I computed the maximum shift of a host atom and outward shift of the neighbours of 14 point defects in crystals that contain manganese at the SevenNet-0 level with SevenNet 0.13.0, and the table below summarizes the values.

| crystal | crystal structure | defect | max. shift of a host atom (Å) | mean outward shift of neighbours (Å) |
|---|---|---|---|---|
| MnIn2FeO6 | P-6m2 | In vacancy, cell of 29 atoms | 0.330 | 0.319 |
| MnF2 | P4_2/mnm | Mn vacancy, cell of 23 atoms | 0.348 | 0.265 |
| MnAlO3 | P-1 | Al vacancy, cell of 29 atoms | 0.501 | 0.215 |
| Mg3MnO4 | Pm-3m | Mn vacancy, cell of 31 atoms | 0.201 | 0.188 |
| MgMn3F8 | Immm | F vacancy (site 3 of 3), cell of 23 atoms | 0.254 | 0.170 |
| MnFe3F8 | Cmmm | F vacancy (site 1 of 3), cell of 23 atoms | 0.248 | 0.160 |
| Mn2In2O7 | Fd-3m | Mn vacancy, cell of 43 atoms | 0.239 | 0.160 |
| Mn2NiAuSb2 | R3m | Au-on-Ni antisite, cell of 24 atoms | 0.723 | 0.158 |
| MnSnO4 | P2/m | Mn vacancy, cell of 23 atoms | 0.298 | 0.158 |
| Li2MnF4 | Cmmm | Mn-on-Li antisite, cell of 28 atoms | 0.204 | 0.107 |
| Ti8Mn4Be3Os | Pm-3m | Ti-on-Mn antisite (site 2 of 2), cell of 32 atoms | 0.104 | 0.104 |
| MnBe4Ru | P6_3mc | Ru-on-Mn antisite, cell of 36 atoms | 0.038 | 0.001 |
| CaMnSi | P4/nmm | Mn vacancy, cell of 23 atoms | 0.098 | -0.012 |
| MnGa4 | Im-3m | Mn vacancy, cell of 29 atoms | 0.108 | -0.107 |

Crystals with a larger maximum shift of a host atom tend to have a larger outward shift of the neighbours as well, although the trend is not without exceptions. For the Au-on-Ni antisite in Mn2NiAuSb2 and the Mn vacancy in Mg3MnO4, the trend is reversed: the Au-on-Ni antisite in Mn2NiAuSb2 has the larger maximum shift of a host atom of the two (0.723 Å and 0.201 Å), but the outward shift of the neighbours of the Au-on-Ni antisite in Mn2NiAuSb2 (0.158 Å) is smaller than that of the Mn vacancy in Mg3MnO4 (0.188 Å). Of the crystals in the table, the In vacancy in MnIn2FeO6 has the largest outward shift of the neighbours (0.319 Å) and the Mn vacancy in MnGa4 the smallest (-0.107 Å).